Crystals of space group Pmm2: maximum atomic spin moment, lattice parameter c and volume per atom

So far, 8 crystals of space group Pmm2 have been calculated with PBE+D3(BJ) in VASP, and their maximum atomic spin moment, lattice parameter c and volume per atom are listed in the table. Only the mean atomic mass does not come from the calculations, since it follows directly from the formula.

<table>
<tr><th>crystal</th><th>max. spin moment of an atom (μB)</th><th>mean atomic mass (u)</th><th>c (Å)</th><th>volume per atom (Å³)</th></tr>
<tr><td>NbVW2S8</td><td>0.8</td><td>64.0</td><td>5.518</td><td>17.498</td></tr>
<tr><td>V2BrClO2</td><td>1.9</td><td>41.5</td><td>8.016</td><td>16.911</td></tr>
<tr><td>Fe4Te3S</td><td>2.0</td><td>79.8</td><td>6.066</td><td>19.198</td></tr>
<tr><td>VCuPCl</td><td>1.7</td><td>45.2</td><td>7.235</td><td>14.920</td></tr>
<tr><td>FeCuPCl</td><td>2.7</td><td>46.5</td><td>5.304</td><td>17.622</td></tr>
<tr><td>MnFeTeSe</td><td>2.2</td><td>79.3</td><td>6.016</td><td>19.242</td></tr>
<tr><td>TaVW2S8</td><td>0.8</td><td>71.3</td><td>5.519</td><td>17.552</td></tr>
<tr><td>Ni2PBr2Cl</td><td>0.8</td><td>57.3</td><td>7.396</td><td>20.170</td></tr>
</table>

Across these crystals, maximum atomic spin moment does not follow lattice parameter c in any obvious way. The 3 crystals that contain iron have a mean maximum atomic spin moment of 2.3 μB, and the others one of 1.2 μB.